## Crystals that contain chromium: maximum atomic spin moments

PBE calculations in FLEUR MaX-R8.1 gave the maximum atomic spin moments listed here for 16 crystals that contain chromium. The structures were relaxed beforehand with PBEsol, a different method. Mean atomic masses come from the formulas, not from the calculations.

```
crystal     structure  mean atomic mass (u)  max. spin moment of an atom (μB)
CrAgTeSe          R3m                  91.6                              2.87
Mn2CrTe3         C2/m                  90.8                              3.69
CrFeTe2          Pmma                  90.8                              2.83
CrSb        NiAs type                  86.9                              2.61
Hf2CrN3          C2/m                  75.2                              1.44
CrAs        NiAs type                  63.5                              2.26
CrNiAs           Pmm2                  61.9                              2.37
CrFeCo4Ge2       R-3m                  61.1                              2.84
CrMoC2           R-3m                  43.0                              1.64
ZrCrN2          P-6m2                  42.8                              1.62
NaCrS2           R-3m                  34.8                              2.81
ZnCr2O4        spinel                  33.3                              2.61
LiCrS2          P-3m1                  30.8                              2.75
Cr2O3            R-3c                  30.4                              2.69
CrF2           P2_1/c                  30.0                              3.26
CrF3             R-3c                  27.2                              2.55
```

In this table, mean atomic mass and maximum atomic spin moment show no clear relation. Mn2CrTe3 has the largest maximum atomic spin moment in the table, 3.69 μB, and Hf2CrN3 the smallest maximum atomic spin moment, 1.44 μB.